## Crystals of three elements: band gap, density and mean nearest-neighbour distance

I ran r2SCAN+D3(BJ) calculations in GPAW 26.7.0 for 15 crystals of three elements, and the table collects the resulting band gap, density and mean nearest-neighbour distance. The mean atomic mass is not a result of the calculations. I read it off the formula.

| crystal | structure | band gap (eV) | density (g/cm³) | mean atomic mass (u) | mean nearest-neighbour distance (Å) |
|---|---|---|---|---|---|
| Cd2BiCl | R3m | 0.00 | 5.8 | 117.31 | 2.80 |
| CuAuSn2 | P-31m | 0.00 | 10.1 | 124.48 | 2.69 |
| Sn2Se3S | P2/m | 1.06 | 5.5 | 84.40 | 2.65 |
| GeSnSe4 | P-3m1 | 0.25 | 5.7 | 84.54 | 2.63 |
| GaInAs2 | P-4m2 | 0.40 | 5.5 | 83.60 | 2.51 |
| MoSnS4 | P-6m2 | 0.22 | 4.7 | 57.15 | 2.50 |
| Zn2TeSe | P3m1 | 1.08 | 5.6 | 84.33 | 2.49 |
| AlInP2 | P3m1 | 1.78 | 3.7 | 50.94 | 2.41 |
| Al2GaP3 | Cc | 1.93 | 2.9 | 36.10 | 2.36 |
| Ga2TeS2 | I4_1md | 2.46 | 4.3 | 66.23 | 2.35 |
| GaTeCl | Pnnm | 2.58 | 4.5 | 77.59 | 2.34 |
| MgGeN2 | P3m1 | 0.65 | 4.4 | 31.24 | 1.87 |
| GeSiC2 | P-6m2 | 1.79 | 3.5 | 31.18 | 1.82 |
| ZnSiN2 | P-6m2 | 0.00 | 4.4 | 30.37 | 1.80 |
| B4PN3 | P-6m2 | 0.20 | 2.3 | 14.53 | 1.57 |

The mean atomic mass and the mean nearest-neighbour distance largely move in step: the higher the one, the larger the other, as a rule. The tendency does not hold for GaTeCl compared with AlInP2. Although the mean atomic mass of GaTeCl is higher (77.59 u against 50.94 u), its mean nearest-neighbour distance, 2.34 Å, is smaller than the 2.41 Å of AlInP2. Cd2BiCl has the largest mean nearest-neighbour distance here (2.80 Å), while B4PN3 sits at the other end with 1.57 Å.